### Results: Fermi velocity and density of states near the Fermi level of crystals that contain cadmium

This page collects the Fermi velocity and density of states near the Fermi level of 8 crystals that contain cadmium, as calculated with revTPSS in VASP. Before these calculations, all structures had been relaxed using PBE. The mean atomic mass depends only on the formula, so it is not an outcome of the calculations.

| crystal | structure | mean Fermi velocity (×10⁵ m/s) | DOS within 0.2 eV of the Fermi level (states/eV per atom) | mean atomic mass (u) |
|---|---|---|---|---|
| CdCoO2 | P4/mmm | 1.50 | 0.557 | 51 |
| CdCuO2 | P4/mmm | 3.48 | 0.584 | 52 |
| Mn2ZnCd | P4/mmm | 3.39 | 0.828 | 72 |
| Zn3Cd | Pmm2 | 11.09 | 0.267 | 77 |
| Mn2CdHg | Heusler | 4.59 | 0.529 | 106 |
| CdFe2Hg | Heusler | 1.96 | 1.534 | 106 |
| CdCo2Hg | Heusler | 2.86 | 1.149 | 108 |
| CdPdPtSb | P3m1 | 8.12 | 0.447 | 134 |

The Fermi velocity and the density of states near the Fermi level run roughly against each other in this table, in that a higher Fermi velocity usually comes with a lower density of states near the Fermi level. Comparing Mn2ZnCd and CdCoO2 shows an exception. The Fermi velocity is higher for Mn2ZnCd (3.39 ×10⁵ m/s) than for CdCoO2 (1.50 ×10⁵ m/s). The density of states near the Fermi level, however, is higher for Mn2ZnCd (0.828 states/eV per atom) than for CdCoO2 (0.557 states/eV per atom).